Calculated Poisson's ratio and volume per atom for crystals that contain tantalum

Below are 10 crystals that contain tantalum. For each, the table gives Poisson's ratio and volume per atom as calculated with r2SCAN in the unnamed code.

```
crystal   structure  Poisson's ratio  volume per atom (Å³)
Ta2Pt        I4/mcm            0.304                17.561
TaAg3Pt          Cm            0.340                16.723
TaAgPtRu      F-43m            0.407                15.724
Ta2AlCu      P4/mmm            0.318                15.659
TaCo5          C2/m            0.318                11.751
HfTaC2       P4/mmm            0.205                11.714
HfTa3C4      I4/mmm            0.212                11.390
Ta2VN3        P-62m            0.254                10.802
Ta4NbN5       P-6m2            0.211                10.787
TaMoN2         Pmm2            0.267                10.434
```

Volume per atom ranges from 10.434 Å³ for TaMoN2 to 17.561 Å³ for Ta2Pt. There is a tendency here. Crystals with a higher Poisson's ratio usually have a larger volume per atom. An example that breaks the trend is TaMoN2, whose Poisson's ratio of 0.267 is higher than the 0.205 of HfTaC2, but whose volume per atom of 10.434 Å³ is smaller than the 11.714 Å³ of HfTaC2. Mean volume per atom: 16.669 Å³ for the 3 crystals that contain platinum, 11.791 Å³ for the rest.